## Ionisation energy and minimum direct gap of films with (11-20) faces, calculated

Calculated values of ionisation energy and minimum direct gap follow for 20 films with (11-20) faces. Method: HSE06. Program: VASP. The input structures had already been relaxed using PBEsol.

```
crystal           crystal structure                    film  ionisation energy (eV)  minimum direct gap (eV)
ZrSiC2(11-20)                   R3m                   4.9 Å                   3.843                    0.507
ZnCdHgSe3(11-20)               P3m1                  10.5 Å                   6.090                    1.871
Zn2TeSe(11-20)                 P3m1                   6.2 Å                   6.154                    3.088
GeSnTeS(11-20)                  R3m                   8.3 Å                   4.950                    1.177
WO3(11-20)                   P6/mmm                  12.3 Å                   8.067                    1.977
MgZnSe2(11-20)                 P3m1                   8.2 Å                   6.689                    3.470
AlAs(11-20)                wurtzite                   8.0 Å                   5.978                    2.350
MgCdTe2(11-20)                  R3m                   6.9 Å                   5.956                    2.712
Sn2TeS(11-20)                  R-3m                   4.3 Å                   5.129                    1.852
MgZnO2(11-20)                  P3m1                   4.9 Å                   6.820                    3.858
SiGe3(11-20)                   P3m1        11.8 Å, H-capped                   4.792                    1.797
Al2GaSb3(11-20)                P3m1                   4.4 Å                   5.451                    2.021
HgSe(11-20)                wurtzite                   4.3 Å                   5.953                    2.204
AlGaSbAs(11-20)                 R3m                  12.6 Å                   5.221                    1.349
AlGaInAs3(11-20)               P3m1                   6.2 Å                   5.504                    1.200
Al2SbP(11-20)                   R3m                   8.2 Å                   5.538                    1.842
MgHg2SeS2(11-20)               P3m1                   8.4 Å                   6.303                    2.117
AlN(11-20)                 wurtzite                   9.3 Å                   6.694                    4.239
HgCdTe2(11-20)                  R3m                   9.2 Å                   5.516                    1.646
ScInN2(11-20)                     –  7 Å, Sc at the surface                   5.242                    2.504
```

The trend is positive. Crystals whose minimum direct gap is larger usually show a higher ionisation energy. The trend fails for MgCdTe2(11-20) and WO3(11-20). Of the two, MgCdTe2(11-20) has the larger minimum direct gap, at 2.712 eV against 1.977 eV. Yet its ionisation energy of 5.956 eV is lower than the 8.067 eV of WO3(11-20). The ionisation energy of WO3(11-20) is the highest in the set (8.067 eV). The ionisation energy of ZrSiC2(11-20) is the lowest (3.843 eV).